### A table of electron affinity and band gap for sheets that contain chlorine

I calculated the electron affinity and band gap of 10 sheets that contain chlorine with LDA, using GPAW, and the values are collected below. Before these calculations, the structures were relaxed with rev-vdW-DF2.

```
crystal                   form  electron affinity (eV)  band gap (eV)
PbHClO            single layer                    2.79            3.2
MgCl2                 2 layers                    2.79            5.5
PbCl2     parallel, Cl over Cl                    4.41            2.8
GeSnPCl               2 layers                    4.63            1.0
MnCl2                 2 layers                    5.11            1.2
CrCl3                 2 layers                    5.16            1.5
MnGeCl6               2 layers                    5.59            0.5
CoIrCl6               2 layers                    5.59            0.8
Ag2ReCl6              2 layers                    5.88            0.4
NiCl2                 4 layers                    5.93            0.6
```

Most crystals with a larger electron affinity have a smaller band gap. CrCl3 and GeSnPCl go against this. CrCl3 has the larger electron affinity of the two (5.16 eV against 4.63 eV), but its band gap of 1.5 eV is larger than the 1.0 eV of GeSnPCl.